For 10 crystals that contain germanium, the table gives the density and volume per atom as calculated with PBE in CP2K. The mean atomic mass is not computed but derived from the chemical formula. PBE tends to give slightly larger volumes than measured, and correspondingly slightly low densities.

```
crystal            mean atomic mass (u)  density (g/cm³)  volume per atom (Å³)
Ga2SiGeO7 (Cm)                     32.0              4.6                 11.55
Si7GeSnC7 (P3m1)                   29.5              4.0                 12.21
GaCu6Ge (Pmm2)                     65.5              8.4                 12.91
WMoSi3Ge (P4mm)                    72.8              8.6                 14.11
Si3GeSnC3 (Pm)                     39.0              4.4                 14.61
TiTaSi2Ge2 (F222)                  71.7              7.7                 15.46
HfTiGe2 (Pmma)                     92.9              8.7                 17.78
ZrSi2Ge2C (Cm)                     50.8              4.6                 18.40
Ta2SiGe2PbC2 (P2)                  95.8              8.2                 19.45
Ge2Sn3 (R-3m)                     100.3              5.2                 31.73
```

The volume per atom ranges from 11.55 Å³ for Ga2SiGeO7 to 31.73 Å³ for Ge2Sn3. As a tendency, a larger volume per atom is found together with a higher mean atomic mass. One exception is WMoSi3Ge, whose mean atomic mass (72.8 u) is higher than that of ZrSi2Ge2C (50.8 u) while its volume per atom (14.11 Å³) is smaller than that of ZrSi2Ge2C (18.40 Å³). The mean volume per atom is 15.11 Å³ for the 7 crystals that contain silicon and 20.81 Å³ for the others.